**Table of defect formation energy and gap between filled and empty levels for point defects in crystals that contain zinc**

Listed below are the defect formation energy and gap between filled and empty levels of 14 point defects in crystals that contain zinc. All values were calculated with PBEsol using GPAW.

| crystal | crystal structure | defect | defect formation energy (eV) | gap between filled and empty levels (eV) |
|---|---|---|---|---|
| Zn2CdO3 | Cm | Zn-on-Cd antisite (site 2 of 2), cell of 36 atoms | -0.9 | 0.218 |
| MgZn2BeS4 | R3m | S vacancy (next to 3 Be and 1 Mg), cell of 31 atoms | 4.6 | 0.887 |
| MgZnCdO3 | P3m1 | Zn vacancy, cell of 23 atoms | 5.1 | 0.000 |
| MgZn2O3 | I-4m2 | H interstitial, cell of 31 atoms | 1.2 | 0.000 |
| Zn6SeS5 | P3m1 | S vacancy (site 4 of 5), cell of 35 atoms | 3.8 | 1.427 |
| Zn4SiGeO8 | I-4 | Zn interstitial, cell of 29 atoms | 3.1 | 1.440 |
| Zn5Te3S2 | R3m | H interstitial, cell of 31 atoms | 1.5 | 0.000 |
| Zn2SeS | R3m | Se-on-S antisite (site 2 of 2), cell of 32 atoms | 0.3 | 1.393 |
| Mg3Zn5O8 | P3m1 | Zn-on-Mg antisite (site 2 of 3), cell of 48 atoms | 2.3 | 1.216 |
| ZnHg2Te3 | C2 | Zn vacancy, cell of 23 atoms | 1.5 | 0.000 |
| Zn5HgTe6 | P3m1 | Te vacancy (site 4 of 6), cell of 35 atoms | 1.5 | 0.669 |
| ZnCd2TeSe2 | Cm | Se vacancy (next to 1 Cd and 3 Zn), cell of 35 atoms | 2.8 | 0.775 |
| ZnCdHgTe3 | P3m1 | Te vacancy (next to 3 Hg and 1 Zn), cell of 23 atoms | 1.7 | 0.733 |
| MgZnGe2O6 | R3 | Zn vacancy, cell of 39 atoms | 6.1 | 0.000 |

Crystals that contain selenium, 3 in number, have a mean gap between filled and empty levels of 1.198 eV. For the others the mean is 0.469 eV. The defect formation energy and the gap between filled and empty levels do not appear to be related in any clear way here.